# Calculated Fermi velocity and density of states near the Fermi level for crystals that contain tantalum

The table lists 6 crystals that contain tantalum together with their Fermi velocity and density of states near the Fermi level, as calculated with PBEsol+SOC in Elk. All geometries come from an earlier relaxation with PBE. We did not calculate the mean atomic mass. It is simply worked out from the formula.

```
crystal,mean Fermi velocity (×10⁵ m/s),DOS within 0.2 eV of the Fermi level (states/eV per atom),mean atomic mass (u)
TaSi (rock salt),6.2,0.62,105
TaC (rock salt),9.3,0.32,96
TaW2 (Fmmm),7.5,0.44,183
TaN (rock salt),9.2,0.42,97
TaP (rock salt),6.9,0.69,106
TaB (rock salt),5.4,0.20,96
```

- The density of states near the Fermi level ranges from 0.20 states/eV per atom for TaB up to 0.69 states/eV per atom for TaP.
- Where the density of states near the Fermi level is higher, the mean atomic mass is usually higher too.
- The trend does not hold for TaSi compared with TaW2. With 0.62 states/eV per atom against 0.44 states/eV per atom, TaSi has the higher density of states near the Fermi level, but its mean atomic mass of 105 u is lower than that of TaW2, which is 183 u.